The band gap and mean nearest-neighbour distance given here for 12 crystals that contain gallium came from LDA calculations run in VASP.

```
crystal       structure  band gap (eV)  mean nearest-neighbour distance (Å)
AlGaAsP              Pm           1.24                               2.3673
Ga3InN4              Cm           1.16                               1.9506
AlGa2InP4          Amm2           1.03                               2.3627
Ga2BP3               Cc           0.96                               2.0875
Al3Ga3Sb4As2       C222           0.50                               2.5490
Ga2In3As2P3        Imm2           0.33                               2.4551
GaAlSb2           F-43m           0.29                               2.6333
Ba2YGaTe5        Cmc2_1           0.25                               2.9079
Ga3InAs4          P-4m2           0.15                               2.4585
GaInBi2             R3m           0.00                               2.7571
GaGeSbTe4         I-4m2           0.00                               2.8717
Al2GaIn5Sb8        Imm2           0.00                               2.6964
```

Where the mean nearest-neighbour distance was larger, the band gap was mostly smaller. Ba2YGaTe5 and Al2GaIn5Sb8 did not fit this. The mean nearest-neighbour distance of Ba2YGaTe5 was larger (2.9079 Å against 2.6964 Å), but its band gap, 0.25 eV, was larger than the 0.00 eV of Al2GaIn5Sb8. The mean nearest-neighbour distance ranged from 1.9506 Å for Ga3InN4 to 2.9079 Å for Ba2YGaTe5.